**Crystals of three elements: formation energy, volume per atom and density**

The table covers 7 crystals of three elements. Their formation energy, volume per atom and density were obtained from calculations with MACE-MPA-0 in MACE.

| crystal | structure | formation energy (eV/atom) | volume per atom (Å³) | density (g/cm³) |
|---|---|---|---|---|
| WSiN2 | P3m1 | -0.587 | 10.4 | 9.60 |
| Ti2CoMo | P4/mmm | -0.262 | 14.5 | 7.19 |
| TaAsO | P2_1/c | -1.349 | 15.8 | 9.49 |
| Y2CuS4 | I4/mmm | -1.290 | 20.4 | 4.30 |
| K4Sb2O5 | Amm2 | -1.575 | 21.9 | 3.30 |
| GaAuS2 | P3m1 | -0.245 | 22.5 | 6.10 |
| HfGeO4 | P6_3mc | -2.613 | 25.5 | 3.41 |

Where the density is higher, the volume per atom is usually smaller. TaAsO has a higher density than Ti2CoMo, 9.49 g/cm³ against 7.19 g/cm³, but a larger volume per atom, 15.8 Å³ against 14.5 Å³. This runs against the trend. Despite more volume per atom, TaAsO is denser than Ti2CoMo. The mean atomic mass accounts for this: 90.6 u for TaAsO, 62.7 u for Ti2CoMo. Of all entries, the density is highest for WSiN2, at 9.60 g/cm³, and lowest for K4Sb2O5, at 3.30 g/cm³.